Consider 6 crystals of space group Pmm2. For each of them, formation energy, Debye temperature and Fermi velocity were calculated with r2SCAN, using the unnamed plane-wave code, and the results are collected in the table.

| crystal | formation energy (eV/atom) | elastic Debye temperature (K) | mean Fermi velocity (×10⁵ m/s) |
|---|---|---|---|
| CuIrW2 | 0.0244 | 338.8 | 4.2 |
| AgIrW2 | 0.2751 | 349.4 | 4.1 |
| AlCuRu2 | -0.0736 | 405.6 | 2.9 |
| PtIrW2 | -0.2829 | 406.7 | 5.8 |
| AlCuRh2 | -0.4243 | 428.9 | 4.8 |
| TaNbCN | -0.8351 | 611.9 | 3.8 |

Of all entries, TaNbCN shows the highest Debye temperature (611.9 K), while CuIrW2 shows the lowest (338.8 K). Formation energy and Debye temperature tend to move in opposite directions here, a higher formation energy mostly coming with a lower Debye temperature. AgIrW2 runs against this trend. Its formation energy is higher than that of CuIrW2 (0.2751 eV/atom against 0.0244 eV/atom), yet its Debye temperature is higher (349.4 K against 338.8 K). Among the crystals, 3 contain tungsten. Their mean Debye temperature is 365.0 K, while that of the others is 482.1 K.